The following table gathers calculated distance to the site's neighbours and change in volume per atom for 8 aluminium-doped crystals. The calculations were performed in GPAW at the LDA level.

```
crystal      crystal structure                      defect  mean distance to neighbours (Å)  change in volume (%)
CdS                  rock salt  Al-doped, cell of 32 atoms                             2.48                 -0.88
YTi2Ga4                 I4/mmm  Al-doped, cell of 28 atoms                             2.75                  0.24
Zn3CdHg2Te6               P3m1  Al-doped, cell of 36 atoms                             2.68                  1.10
Li4Zn4AsP3               P-43m  Al-doped, cell of 24 atoms                             2.71                  0.60
NiSi3P4                  I-42m  Al-doped, cell of 32 atoms                             2.33                  0.88
Si4Ge5Sn                    Cm  Al-doped, cell of 30 atoms                             2.44                  0.66
Zr3Si5C8                   P-4  Al-doped, cell of 32 atoms                             2.06                 -4.94
Si3Ge3N8                    Pm  Al-doped, cell of 28 atoms                             1.82                  1.66
```

No crystal in the table exceeds Al-doped Si3Ge3N8 in change in volume per atom (1.66 %), and none falls below Al-doped Zr3Si5C8 (-4.94 %). Within this table, the distance to the site's neighbours and the change in volume per atom show no clear relation to one another.